## Volume per atom and density of crystals of space group Cmm2 from calculation

For 11 crystals of space group Cmm2, the table reports volume per atom and density. All entries come from MACE-MPA-0 calculations run in MACE.

```
crystal,volume per atom (Å³),density (g/cm³)
Ta2ReW3,16.58,18.353
NbW2MoC4,10.64,11.793
Zr2HfTa5Si4,17.20,11.088
Hf2NbIrO8,12.31,8.657
Mn3Fe5,11.19,8.234
Nb4CN3,11.09,7.966
HfTi2TaO8,11.61,6.952
ScHf2NbO8,12.53,6.878
ZrWGe2O8,11.23,6.756
Zr2HfSiO8,11.71,6.110
Al2In2Sb3As,31.11,4.829
```

Among all entries, Al2In2Sb3As shows the largest volume per atom (31.11 Å³) and NbW2MoC4 the smallest (10.64 Å³). Sorted by volume per atom, the crystals fall in no recognizable order of density. To obtain density in g/cm³, divide the mean atomic mass in u by the volume per atom in Å³ and multiply by 1.6605.